**Results for crystals of space group Fdd2: formation energy, maximum atomic spin moment and volume per atom**

For 8 crystals of space group Fdd2, we calculated the formation energy, maximum atomic spin moment and volume per atom with PBE+U, using VASP. The results are collected in the following table.

```
crystal     formation energy (eV/atom)  max. spin moment of an atom (μB)  volume per atom (Å³)
Rb3Fe2O4                        -1.541                              4.19                 18.34
Rb2KCo2O4                       -1.423                              2.88                 17.01
Na2CoSi2O6                      -2.627                              2.69                 13.42
Na2CoGe2O6                      -2.011                              2.68                 14.52
Na2CoSn2O6                      -1.814                              2.67                 16.78
BaCrOF4                         -3.194                              2.15                 14.84
CaV2As2O10                      -2.288                              1.09                 12.57
V2HgP2O10                       -2.350                              1.07                 11.60
```

On the whole, a larger maximum atomic spin moment tends to come with a larger volume per atom. An exception: Na2CoSi2O6 has a maximum atomic spin moment of 2.69 μB and Na2CoSn2O6 one of 2.67 μB, so the maximum atomic spin moment of Na2CoSi2O6 is larger. Even so, the volume per atom of Na2CoSi2O6 (13.42 Å³) is smaller than that of Na2CoSn2O6 (16.78 Å³).